On the minimum direct gaps of crystals that contain phosphorus

Here we turn to 17 crystals that contain phosphorus. Their minimum direct gaps, as listed in the table, come from calculations with HSE06@PBE performed in GPAW 26.7.0. Before these calculations, all structures were relaxed with PBEsol. Only the mean atomic mass is independent of the calculations. It is obtained from the formula of each crystal.

| crystal | structure | mean atomic mass (u) | minimum direct gap (eV) |
|---|---|---|---|
| AlBP2 | P3m1 | 24.93 | 2.10 |
| Ga3InP4 | I-42m | 55.99 | 2.20 |
| Ga2In3P5 | Imm2 | 63.88 | 1.72 |
| Sn2Pb4P2O13 | Imm2 | 63.63 | 2.91 |
| NaLi2P | Heusler | 16.96 | 3.26 |
| Ba2SbPO6 | Fm-3m | 52.34 | 4.27 |
| GaIn3P4 | Amm2 | 67.26 | 1.34 |
| AlAgAs2P2 | C2 | 57.77 | 1.90 |
| Ga6Sb2As3P | P1 | 76.47 | 0.95 |
| NbPO5 | P4/nmm | 29.12 | 5.67 |
| AlGaBP3 | P3m1 | 33.41 | 1.92 |
| AlPS4 | I-4 | 31.03 | 3.68 |
| B2SbP | P-4m2 | 43.59 | 1.22 |
| KPTeH2O3 | Cm | 30.96 | 4.10 |
| Li2PNO2 | Cmc2_1 | 15.14 | 7.46 |
| Ga4AsP3 | P-4m2 | 55.84 | 2.20 |
| AlGaInP3 | Cm | 50.74 | 2.41 |

Within this set, Li2PNO2 shows the largest minimum direct gap and Ga6Sb2As3P the smallest. Crystals with a higher mean atomic mass tend to have a smaller minimum direct gap. Counter to this trend, the mean atomic mass of Ba2SbPO6 (52.34 u) is higher than that of AlBP2 (24.93 u), and yet the minimum direct gap of Ba2SbPO6 (4.27 eV) is larger than that of AlBP2 (2.10 eV). In the case of Sn2Pb4P2O13 and B2SbP, the trend fails as well. With 63.63 u, the mean atomic mass of Sn2Pb4P2O13 is higher than that of B2SbP (43.59 u), whereas the minimum direct gap of Sn2Pb4P2O13, at 2.91 eV, is larger than the 1.22 eV of B2SbP. The 5 crystals that contain oxygen have a mean minimum direct gap of 4.88 eV, compared with 2.08 eV for the rest. Not all of these crystals need exist outside of calculation. Results of this kind leave open whether they can be made.